## Calculated Fermi velocity and net spin moment per atom for crystals of space group P4/mmm

Calculations with PBE in FLEUR were carried out for 14 crystals of space group P4/mmm. The table lists the resulting Fermi velocity and net spin moment per atom. Before these calculations, all structures were relaxed with PBEsol.

```json
[
  {"crystal": "Eu2TeS", "mean Fermi velocity (×10⁵ m/s)": 1.43, "net moment per atom (μB)": 3.482},
  {"crystal": "Eu2TeSe", "mean Fermi velocity (×10⁵ m/s)": 1.46, "net moment per atom (μB)": 3.489},
  {"crystal": "Fe2PdRu", "mean Fermi velocity (×10⁵ m/s)": 2.04, "net moment per atom (μB)": 1.725},
  {"crystal": "CaEu", "mean Fermi velocity (×10⁵ m/s)": 2.33, "net moment per atom (μB)": 3.769},
  {"crystal": "Mn2FeNi", "mean Fermi velocity (×10⁵ m/s)": 2.40, "net moment per atom (μB)": 1.843},
  {"crystal": "Fe2CoRu", "mean Fermi velocity (×10⁵ m/s)": 2.46, "net moment per atom (μB)": 1.856},
  {"crystal": "Fe2CoRh", "mean Fermi velocity (×10⁵ m/s)": 2.97, "net moment per atom (μB)": 2.137},
  {"crystal": "TiAg2Au", "mean Fermi velocity (×10⁵ m/s)": 3.15, "net moment per atom (μB)": 0.261},
  {"crystal": "TaCrC2", "mean Fermi velocity (×10⁵ m/s)": 3.23, "net moment per atom (μB)": 0.510},
  {"crystal": "HfRuN2", "mean Fermi velocity (×10⁵ m/s)": 3.26, "net moment per atom (μB)": 0.103},
  {"crystal": "CoCu3", "mean Fermi velocity (×10⁵ m/s)": 3.77, "net moment per atom (μB)": 0.411},
  {"crystal": "Fe2NiPt", "mean Fermi velocity (×10⁵ m/s)": 4.22, "net moment per atom (μB)": 1.606},
  {"crystal": "FePd3", "mean Fermi velocity (×10⁵ m/s)": 4.70, "net moment per atom (μB)": 0.978},
  {"crystal": "BaMnAu2", "mean Fermi velocity (×10⁵ m/s)": 4.71, "net moment per atom (μB)": 1.053}
]
```

The highest Fermi velocity in the table belonged to BaMnAu2, at 4.71 ×10⁵ m/s, and the lowest to Eu2TeS, at 1.43 ×10⁵ m/s. Crystals with a higher Fermi velocity generally had a smaller net spin moment per atom. Against the tendency, Fe2NiPt shows a higher Fermi velocity than TiAg2Au (4.22 ×10⁵ m/s vs. 3.15 ×10⁵ m/s), while its net spin moment per atom is larger (1.606 μB vs. 0.261 μB). A mean Fermi velocity of 1.74 ×10⁵ m/s was found for the 3 crystals that contain europium, compared with 3.36 ×10⁵ m/s for the remainder.